Calculated minimum direct gaps for crystals of two elements

We calculated the minimum direct gaps of 14 crystals of two elements with PW91, using GPAW. The table collects the results. Before these calculations, the structures had been relaxed with PBE. Mean atomic mass is given for reference. It is determined by the formula, not computed.

```
crystal              minimum direct gap (eV)  mean atomic mass (u)
MgO (rock salt)                         4.51                    20
Li2O (antifluorite)                     5.24                    10
CdF2 (fluorite)                         3.42                    50
Al2Se3 (C2/m)                           0.76                    58
HfC (P6_3mc)                            0.87                    95
CoSb3 (Im-3)                            0.17                   106
WS3 (P4/ncc)                            0.94                    70
SrF2 (fluorite)                         6.93                    42
ZnF2 (rutile)                           3.48                    34
BN (wurtzite)                           8.30                    12
Si3N4 (P6_3/m)                          4.46                    20
Al2S3 (C2/m)                            1.70                    30
AlAs (zinc blende)                      1.75                    51
Al2S3 (R-3)                             2.41                    30
```

Crystals with a higher mean atomic mass mostly have a smaller minimum direct gap. CdF2 and Al2S3 (C2/m) go against this. CdF2 has the higher mean atomic mass, 50 u to 30 u, while its minimum direct gap of 3.42 eV is larger than the 1.70 eV of Al2S3 (C2/m). SrF2 against Si3N4 is another exception. SrF2 has the higher mean atomic mass, 42 u against 20 u, yet its minimum direct gap is larger: 6.93 eV against 4.46 eV.